**Overview of effective hole mass and band gap for crystals that contain potassium**

For 8 crystals that contain potassium, the table lists effective hole mass and band gap. These are calculated values, obtained with LDA in VASP. For the geometries, I used structures that had been relaxed with PBEsol beforehand. Unlike the other values, the mean atomic mass does not depend on the calculations, only on the formula.

| crystal | structure | hole mass (mₑ) | mean atomic mass (u) | band gap (eV) |
|---|---|---|---|---|
| K2BrClO6 | R3m | 2.1 | 29 | 4.3 |
| K4Br3Cl | Im-3m | 1.0 | 54 | 3.9 |
| RbK2BiCl6 | Fm-3m | 1.0 | 59 | 3.5 |
| KLaZr2O6 | Amm2 | 1.4 | 46 | 3.2 |
| KLi3Nb4O12 | R3 | 2.6 | 31 | 3.0 |
| K3LiNb4O12 | R3m | 1.6 | 34 | 2.2 |
| KNaLi2Te2 | Pccm | 0.5 | 55 | 2.2 |
| KNaLi2Te2 | Pmma | 0.5 | 55 | 1.9 |

On the whole, crystals with a larger effective hole mass have a lower mean atomic mass, though not without exceptions. There are exceptions, such as RbK2BiCl6 compared with KNaLi2Te2 (Pccm). The effective hole mass is larger for RbK2BiCl6, at 1.0 mₑ rather than 0.5 mₑ, and yet the mean atomic mass is higher, at 59 u rather than 55 u. It is worth keeping in mind that some of these crystals exist only on paper, and calculations of this sort don't reveal which can be made.